This table collects the calculated work function and surface energy of 9 films that contain lead. VASP serves for all calculations, which use PBEsol.

```
crystal         crystal structure    film  work function (eV)  surface energy (J/m²)
PbBi(010)                  P2_1/m  13.4 Å               3.979                  0.414
MgPb2(11-20)                P-6m2   3.5 Å               3.957                  0.508
Pb4SeS3(11-20)               R-3m  10.5 Å               4.380                  0.530
Sn4PbSe5(100)              I4/mmm   6.3 Å               4.259                  0.544
LiPb(110)               CsCl type   7.4 Å               3.938                  0.546
Ge2SnPb(100)               Pmn2_1   8.8 Å               4.440                  0.668
Si2Ge3Pb(010)                Imm2   6.1 Å               4.754                  0.979
Y2Pd2Pb(100)               P4/mbm   7.7 Å               3.279                  1.318
NbCoPb(110)          half-Heusler   6.3 Å               4.330                  2.049
```

Across the table, the work function gives no clear indication of the surface energy. Pb4SeS3(11-20) and NbCoPb(110) show that a similar work function (4.380 eV, 4.330 eV) does not imply a similar surface energy (0.530 J/m², 2.049 J/m²).